For 13 fluorine-doped crystals that contain nitrogen, I calculated the distance to the site's neighbours, substitution energy and change in volume per atom with SevenNet-0, using SevenNet. The values are collected below.

```
crystal,crystal structure,defect,mean distance to neighbours (Å),substitution energy (eV),change in volume (%)
Hf3Ti3N4O6,Amm2,"F-doped, cell of 48 atoms",2.208,-0.2,0.6
NbNO,P2_1/c,"F-doped, cell of 24 atoms",2.224,-0.5,0.4
TaNO,P2_1/c,"F-doped, cell of 24 atoms",2.228,0.1,0.7
TiN,rock salt,"F-doped, cell of 32 atoms",2.248,-0.2,0.5
Ti4CN3,Pm-3m,"F-doped, cell of 32 atoms",2.254,-1.6,1.0
HfN,NiAs type,"F-doped, −3% biaxial strain in the (0001) plane, cell of 36 atoms",2.352,0.3,0.3
ZrTiCN,R3m,"F-doped, cell of 28 atoms",2.423,-1.2,1.5
ZrHfN2,P-6m2,"F-doped, cell of 36 atoms",2.424,-0.1,0.6
ZrHfTiN3,P3m1,"F-doped, cell of 24 atoms",2.424,0.4,0.9
TiTaCN,R3m,"F-doped, cell of 28 atoms",2.428,-1.4,1.2
ZrHf2NbN4,Cmmm,"F-doped, cell of 32 atoms",2.464,-0.1,1.3
TaNb3N4,P-6m2,"F-doped, cell of 32 atoms",2.502,-0.7,2.3
ZrN,rock salt,"F-doped, cell of 32 atoms",2.510,0.1,1.6
```

The change in volume per atom and the distance to the site's neighbours broadly rise together. Crystals with a larger change in volume per atom mostly also have a larger distance to the site's neighbours. One departure from the trend: F-doped Hf3Ti3N4O6 has a larger change in volume per atom than F-doped HfN (0.6 % versus 0.3 %), while its distance to the site's neighbours is smaller (2.208 Å versus 2.352 Å).

Likewise, F-doped Ti4CN3 has a larger change in volume per atom than F-doped ZrHfN2 (1.0 % compared with 0.6 %), while the distance to the site's neighbours of F-doped Ti4CN3, 2.254 Å, is smaller than the 2.424 Å found for F-doped ZrHfN2. Of the crystals listed, F-doped TaNb3N4 has the largest change in volume per atom, at 2.3 %, while F-doped HfN has the smallest, at 0.3 %.

The defects are neutral, and their energies refer to atoms exchanged with the pure elements.